Crystals with the cubic perovskite structure that contain oxygen and their formation energy, elastic constant C12, lattice parameter a and transverse speed of sound

This table collects calculated formation energy, elastic constant C12, lattice parameter a and transverse speed of sound for 13 crystals with the cubic perovskite structure that contain oxygen, obtained with SevenNet-0 as implemented in SevenNet 0.13.0.

<table>
<tr><th>crystal</th><th>formation energy (eV/atom)</th><th>C12 (GPa)</th><th>a (Å)</th><th>transverse speed of sound (km/s)</th></tr>
<tr><td>SrTiO3</td><td>-3.18</td><td>99</td><td>3.94</td><td>4.46</td></tr>
<tr><td>SrZrO3</td><td>-3.22</td><td>80</td><td>4.20</td><td>4.11</td></tr>
<tr><td>YCuO3</td><td>-1.83</td><td>118</td><td>3.78</td><td>3.65</td></tr>
<tr><td>SrHfO3</td><td>-3.40</td><td>83</td><td>4.14</td><td>3.62</td></tr>
<tr><td>CaNbO3</td><td>-2.68</td><td>98</td><td>4.05</td><td>3.53</td></tr>
<tr><td>BaSnO3</td><td>-2.23</td><td>82</td><td>4.19</td><td>3.44</td></tr>
<tr><td>LaCuO3</td><td>-2.02</td><td>121</td><td>3.87</td><td>3.22</td></tr>
<tr><td>HfSnO3</td><td>-2.46</td><td>97</td><td>4.14</td><td>3.05</td></tr>
<tr><td>BaTaO3</td><td>-2.91</td><td>98</td><td>4.14</td><td>3.02</td></tr>
<tr><td>SrPbO3</td><td>-1.64</td><td>44</td><td>4.29</td><td>2.87</td></tr>
<tr><td>CaRuO3</td><td>-1.68</td><td>148</td><td>3.93</td><td>2.82</td></tr>
<tr><td>TaCdO3</td><td>-2.02</td><td>108</td><td>4.02</td><td>2.31</td></tr>
<tr><td>ScInO3</td><td>-1.82</td><td>65</td><td>4.08</td><td>2.16</td></tr>
</table>

In general, a higher formation energy goes with a lower transverse speed of sound in this table, though not in every case. For YCuO3 and BaTaO3, the tendency is reversed. Although YCuO3 has the higher formation energy (-1.83 eV/atom against -2.91 eV/atom), its transverse speed of sound of 3.65 km/s is higher than that of BaTaO3, 3.02 km/s.

Of all entries, SrTiO3 has the highest transverse speed of sound (4.46 km/s) and ScInO3 the lowest (2.16 km/s). The 4 crystals that contain strontium have a mean transverse speed of sound of 3.77 km/s, while the others average 3.02 km/s.